### Results for crystals of space group P4/mmm: maximum atomic spin moments

With MS2 in VASP 6.6.1, the maximum atomic spin moments were calculated for 8 crystals of space group P4/mmm, and the table collects the results. The calculations start from structures relaxed earlier with PBEsol. The mean atomic mass is not a result of the calculations but follows from the formula.

```
crystal      mean atomic mass (u)  max. spin moment of an atom (μB)
MnFePt6                     160.2                             3.955
MnNi6Pt5                    115.2                             3.591
Fe7Pd6Pt                     87.5                             3.059
Nd2HgSnO6                    70.4                             2.942
MnFeCo6                      58.0                             2.940
ZnFe2Ni3                     58.9                             2.767
MnGa2Cu                      64.5                             2.481
Sr4Fe3MoO12                  40.3                             1.375
```

Crystals with a larger maximum atomic spin moment tend to have a higher mean atomic mass as well. The tendency does not hold for MnFeCo6 and MnGa2Cu: the maximum atomic spin moment of MnFeCo6 is larger (2.940 μB against 2.481 μB), but its mean atomic mass, 58.0 u, is lower than that of MnGa2Cu, 64.5 u.

Among the crystals, 3 contain platinum. Their mean maximum atomic spin moment is 3.535 μB, that of the others 2.501 μB. Of the crystals listed, MnFePt6 has the largest maximum atomic spin moment, at 3.955 μB, and Sr4Fe3MoO12 the smallest maximum atomic spin moment, at 1.375 μB.